For 11 films that contain tellurium, the table gives the electron affinity, ionisation energy and minimum direct gap as calculated in GPAW at the PBE level. Before the calculations, each structure was relaxed using PBEsol.

\begin{tabular}{lrrrrr}
\hline
crystal & crystal structure & film & electron affinity (eV) & ionisation energy (eV) & minimum direct gap (eV) \\
\hline
RbAuTe(001) & Pmma & 21.6 Å & 2.0 & 3.516 & 1.484 \\
TeO2(001) & P4\_12\_12 & 9.3 Å & 2.4 & 4.764 & 2.557 \\
MgZn2Te3(11-20) & P3m1 & 8.7 Å & 3.3 & 5.390 & 2.094 \\
ZnTe(110) & zinc blende & 6.4 Å & 3.6 & 5.157 & 1.968 \\
HgCdTe2(11-20) & P3m1 & 6.9 Å & 3.7 & 5.207 & 1.514 \\
GeSnTe2(010) & Cm & 8.6 Å & 3.8 & 4.358 & 0.713 \\
SnPbTeSe(11-20) & R3m & 8.8 Å & 3.8 & 4.565 & 0.814 \\
InTe(101) & I4/mcm & 8.1 Å & 4.0 & 4.224 & 0.561 \\
CdTe(10-10) & wurtzite & 15.9 Å & 4.0 & 5.249 & 1.233 \\
LiSbTe2(11-20) & P-3m1 & 8.5 Å & 4.1 & 4.666 & 0.657 \\
IrSbTe(100) & Pca2\_1 & 6.4 Å & 4.4 & 4.807 & 0.549 \\
\hline
\end{tabular}

The minimum direct gap ranges from 0.549 eV for IrSbTe(100) to 2.557 eV for TeO2(001). Compared pair by pair, the crystal whose minimum direct gap is larger usually has the smaller electron affinity.

The tendency does not hold for MgZn2Te3(11-20) and RbAuTe(001). Although MgZn2Te3(11-20) has a larger minimum direct gap (2.094 eV against 1.484 eV), its electron affinity of 3.3 eV is larger than the 2.0 eV of RbAuTe(001). Likewise, the electron affinity of CdTe(10-10) is larger than that of GeSnTe2(010) (4.0 eV against 3.8 eV), even though CdTe(10-10) has the larger minimum direct gap, 1.233 eV against 0.713 eV.